**Summary of density of states near the Fermi level, mean nearest-neighbour distance and work function across films with (100) faces**

Calculated density of states near the Fermi level, mean nearest-neighbour distance and work function for 8 films with (100) faces are tabulated here. Method: r2SCAN+rVV10, program: unnamed code.

```
crystal	crystal structure	film	DOS within 0.2 eV of the Fermi level (states/eV per atom)	mean nearest-neighbour distance (Å)	work function (eV)
TaWMo(100)	I4mm	7.9 Å	1.014	2.630	4.2
Hf2TaSi2(100)	P4/mbm	10.2 Å	0.661	2.574	4.1
Al6Co(100)	–	9 Å, Al at the surface	0.401	2.448	4.2
TiSi(100)	Pnma	9.8 Å	0.504	2.448	3.0
GaNi7P2(100)	I4/mmm	7.2 Å	0.603	2.231	4.8
V8N(100)	P4_2/mnm	4.3 Å	1.497	2.153	4.7
Ru3W3S2O10(100)	–	10 Å, S at the surface	0.223	1.969	5.0
RuWO4(100)	–	10 Å, O at the surface	0.589	1.915	5.7
```

RuWO4(100) has the largest work function (5.7 eV), TiSi(100) the smallest (3.0 eV). Where the mean nearest-neighbour distance is larger, the work function is smaller in most cases. TaWMo(100) and TiSi(100) run against this: TaWMo(100) has the larger mean nearest-neighbour distance (2.630 Å against 2.448 Å), yet its work function is larger, 4.2 eV against 3.0 eV. Crystals that contain tungsten, 3 in all, show a mean work function of 5.0 eV. For the others the mean is 4.2 eV.